### Crystals of two elements with their calculated band gaps

Below are 13 crystals of two elements with their band gaps. The values come from PBEsol calculations run in ABINIT 10.8.3. The mean atomic mass is not a calculated result. It follows from the chemical formula.

```
crystal	structure	mean atomic mass (u)	band gap (eV)
AlN	wurtzite	20.5	4.12
PbI2	CdI2 type	153.7	2.12
AlAs	wurtzite	51.0	1.66
GeSe2	I-42d	76.9	1.59
LaBi	rock salt	173.9	0.00
KI	rock salt	83.0	3.82
BaO2	I4/mmm	56.4	2.01
AgI	zinc blende	117.4	1.21
CoGe	P2_13	65.8	0.00
MgSe	rock salt	51.6	1.75
GeS2	P4_2/nmc	45.6	1.03
GeSe	Pnma	75.8	0.66
GaSe	P6_3/mmc	74.3	1.11
```

No clear trend links the mean atomic masses to the band gaps in these data. The mean band gap is 0.82 eV for the 4 crystals that contain germanium and 1.98 eV for all others.